# Crystals that contain gallium and their calculated band gaps

Using GPAW 26.7.0 with GLLB-SC, we computed the band gaps of 13 crystals that contain gallium, and the table reports the results. The crystal structures had been relaxed with PBEsol before these calculations. Only the mean atomic mass is not a computed quantity here, as it is determined by the formula.

| crystal | structure | mean atomic mass (u) | band gap (eV) |
|---|---|---|---|
| GaB2As3 | Cmc2_1 | 52.7 | 1.3 |
| AgGaS2 | I-42d | 60.4 | 2.2 |
| Ga2SeS2 | Cc | 56.5 | 2.3 |
| Sc2Al3Ga2N7 | Cm | 29.2 | 4.0 |
| Al3GaSb4 | Cm | 79.7 | 1.3 |
| Al2GaN3 | P3m1 | 27.6 | 4.8 |
| Ga8AsN7 | P3m1 | 45.7 | 1.2 |
| Ga2O3 | R-3 | 37.5 | 5.0 |
| GaInS3 | R32 | 56.1 | 1.4 |
| MgGa2O4 | Imma | 32.5 | 5.0 |
| GaAl3N4 | P3m1 | 25.8 | 5.3 |
| LiGaO2 | R-3m | 27.2 | 6.7 |
| LiGaS2 | P-3m1 | 35.2 | 2.7 |

The largest band gap in the table belongs to LiGaO2 (6.7 eV), and the smallest to Ga8AsN7 (1.2 eV). As a rule, though not without exceptions, the crystals with the larger band gaps show the lower mean atomic masses. AgGaS2 runs against this trend. Its band gap is larger than that of Ga8AsN7 (2.2 eV against 1.2 eV), yet its mean atomic mass is higher (60.4 u against 45.7 u). One more departure from the trend concerns Ga2O3 and Sc2Al3Ga2N7, where the crystal with the larger band gap, Ga2O3 at 5.0 eV against 4.0 eV, does not have the expected mean atomic mass: its value of 37.5 u is higher than the 29.2 u found for Sc2Al3Ga2N7. Taking only the 3 crystals that contain oxygen, the mean band gap comes to 5.6 eV. Over all other entries it is 2.6 eV.